All values below are calculated results, not measurements: formation energy, mean nearest-neighbour distance and density of 8 crystals that contain barium, obtained with MACE-MPA-0 using MACE. Calculations of this kind don't show whether all of these crystals can be made. Some of them exist only on paper.

```
crystal              formation energy (eV/atom)  mean nearest-neighbour distance (Å)  density (g/cm³)
BaSi2 (P6/mmm)                           -0.324                                2.789              4.2
Ba3Al2Si2 (Immm)                         -0.370                                2.952              4.0
Ba3Al3Si2Ge (R32)                        -0.422                                2.844              4.1
BaCaGa4P4 (P-3m1)                        -0.657                                2.575              4.3
BaSrNi2S6 (P-3m1)                        -0.893                                2.472              4.3
BaSr3Sn4O12 (P-42m)                      -2.357                                2.197              6.3
Ba4TiSn3O12 (Im-3m)                      -2.547                                2.226              6.7
Ba3CaNb2O9 (P-3m1)                       -3.043                                2.204              5.7
```

Of all entries, Ba3Al2Si2 has the largest mean nearest-neighbour distance, at 2.952 Å. BaSr3Sn4O12 has the smallest, at 2.197 Å. As density goes up, mean nearest-neighbour distance mostly goes down: entries with a higher density usually show a smaller mean nearest-neighbour distance. Ba4TiSn3O12 goes against this: its density is higher than that of BaSr3Sn4O12 (6.7 g/cm³ against 6.3 g/cm³), yet its mean nearest-neighbour distance is larger (2.226 Å against 2.197 Å).